Films with (100) faces that contain carbon: calculated work function, density of states near the Fermi level and surface energy

Using PBE as implemented in VASP, we computed the work function, density of states near the Fermi level and surface energy of 10 films with (100) faces that contain carbon. The table below summarizes these values.

```
crystal         crystal structure    film  work function (eV)  DOS within 0.2 eV of the Fermi level (states/eV per atom)  surface energy (J/m²)
Nb2CN(100)                   C2/m  13.4 Å                 3.4                                                      0.381                   1.32
Hf4CN(100)                   Cmmm  11.4 Å                 3.6                                                      0.677                   2.36
Ti4CN(100)                   C2/m  13.4 Å                 3.8                                                      0.698                   1.94
NbCr3C4(100)                 C2/m   4.8 Å                 3.8                                                      0.615                   2.41
Ti3CN2(100)                P2_1/m  10.5 Å                 3.9                                                      0.411                   2.90
Hf2VC3(100)                  C2/m  20.3 Å                 4.0                                                      0.349                   1.46
TaNbC2(100)                  C2/m   6.3 Å                 4.0                                                      0.400                   3.14
ZrTa5C6(100)                 C2/m   9.6 Å                 4.1                                                      0.333                   3.40
Si2Ge2SnC(100)               Imm2   5.8 Å                 4.7                                                      0.306                   1.02
Si2C(100)                    Imm2   4.8 Å                 5.2                                                      0.520                   1.79
```

Within this table, the surface energy and the density of states near the Fermi level show no clear relation to each other. The values of the surface energy span from 1.02 J/m², found for Si2Ge2SnC(100), to 3.40 J/m², found for ZrTa5C6(100).